## The maximum zone-centre phonon frequency without LO shift and elastic constant C11 of crystals that contain aluminium

This table gathers maximum zone-centre phonon frequency without LO shift and elastic constant C11 for 8 crystals that contain aluminium. All of them came from MACE-MPA-0+D3(BJ) calculations run in MACE 0.3.16.

| crystal | structure | max. phonon at Γ, no LO shift (cm⁻¹) | C11 (GPa) |
|---|---|---|---|
| YAlO3 | cubic perovskite | 776.5 | 377 |
| LaYAl2O6 | P4/mmm | 765.2 | 349 |
| ScAl2InN4 | P3m1 | 762.6 | 263 |
| AlGaCu2O4 | P-3m1 | 747.9 | 248 |
| ScZnAlO4 | R3m | 751.2 | 202 |
| AlGa4As5 | I-4m2 | 351.4 | 134 |
| AlIn2AsP2 | P3m1 | 372.9 | 125 |
| Al5AgSe8 | F-43m | 363.2 | 90 |

The maximum zone-centre phonon frequency without LO shift and the elastic constant C11 tended to go up together in this table. A counterexample came from ScZnAlO4 and AlGaCu2O4: with 751.2 cm⁻¹ the maximum zone-centre phonon frequency without LO shift of ScZnAlO4 was higher than the 747.9 cm⁻¹ of AlGaCu2O4, but its elastic constant C11 of 202 GPa was lower than 248 GPa. The highest maximum zone-centre phonon frequency without LO shift belonged to YAlO3 (776.5 cm⁻¹), the lowest to AlGa4As5 (351.4 cm⁻¹).